# Debye temperature and mean nearest-neighbour distance of crystals that contain hydrogen

For 7 crystals that contain hydrogen, we calculated the Debye temperature and mean nearest-neighbour distance with PBE, using the unnamed code. The results are collected in the table below.

```
crystal              elastic Debye temperature (K)  mean nearest-neighbour distance (Å)
Na3LiH8Cl4O4 (C2/m)                         349.86                                1.491
InHO2 (Pmn2_1)                              483.30                                1.447
ScHO2 (Pnma)                                648.64                                1.464
LuHO2 (Pmn2_1)                              421.90                                1.473
YHO2 (Pmn2_1)                               521.76                                1.487
LuHS (P4/nmm)                               371.93                                2.437
AlHO2 (Pnma)                                967.79                                1.388
```

AlHO2 has the highest Debye temperature in the table, 967.79 K, and Na3LiH8Cl4O4 the lowest, 349.86 K. In most cases, the crystal with the higher Debye temperature has the smaller mean nearest-neighbour distance. Compare ScHO2 and InHO2: ScHO2 has a higher Debye temperature, 648.64 K against 483.30 K, and still its mean nearest-neighbour distance of 1.464 Å is larger than the 1.447 Å of InHO2.